Exercise: minimum direct gap, mean nearest-neighbour distance and density for a set of crystals that contain antimony

The minimum direct gap, mean nearest-neighbour distance and density of 16 crystals that contain antimony appear in the table that follows. They come from calculations with PBEsol, carried out in VASP 6.6.1.

\begin{tabular}{lrrrr}
\hline
crystal & structure & minimum direct gap (eV) & mean nearest-neighbour distance (Å) & density (g/cm³) \\
\hline
Sr2NbSbO6 & Pmm2 & 1.3 & 2.0633 & 5.1 \\
Na2BiSbO6 & R3 & 0.7 & 2.0659 & 6.3 \\
GaSb3N4 & P3m1 & 0.7 & 2.0785 & 5.7 \\
Ca2BiSbO6 & C2/m & 2.7 & 2.0974 & 6.0 \\
BiSbN2O & Cc & 0.7 & 2.1114 & 7.8 \\
Ba2YSbO6 & Fm-3m & 3.9 & 2.2116 & 6.5 \\
CsSbO2 & C2/c & 2.4 & 2.2298 & 5.1 \\
AlB2Sb3 & I-4m2 & 0.2 & 2.3638 & 5.4 \\
Al8SbAs7 & Pm & 1.2 & 2.4695 & 3.8 \\
Al3InSb3As & R3m & 0.7 & 2.5903 & 4.6 \\
Al4Bi2SbP & Pmm2 & 0.2 & 2.6030 & 5.0 \\
Al2GaInSb4 & Cm & 0.4 & 2.6724 & 5.0 \\
NaTlSb2S4 & C2/m & 0.7 & 2.6984 & 5.2 \\
Sr3SbP & Pmm2 & 0.2 & 3.0706 & 3.5 \\
KSb & P2\_1/c & 0.7 & 3.1873 & 3.6 \\
Rb2AgSb & Cmcm & 1.2 & 3.1885 & 4.5 \\
\hline
\end{tabular}

Crystals with a larger mean nearest-neighbour distance tend, on the whole, to have a lower density. Compare Ba2YSbO6 with Sr2NbSbO6: Ba2YSbO6 has the larger mean nearest-neighbour distance, 2.2116 Å as against 2.0633 Å, and yet its density (6.5 g/cm³) is higher than that of Sr2NbSbO6 (5.1 g/cm³). With mean nearest-neighbour distances of 2.0785 Å and 2.1114 Å, GaSb3N4 and BiSbN2O are close in mean nearest-neighbour distance. Their densities, however, are 5.7 g/cm³ and 7.8 g/cm³ respectively.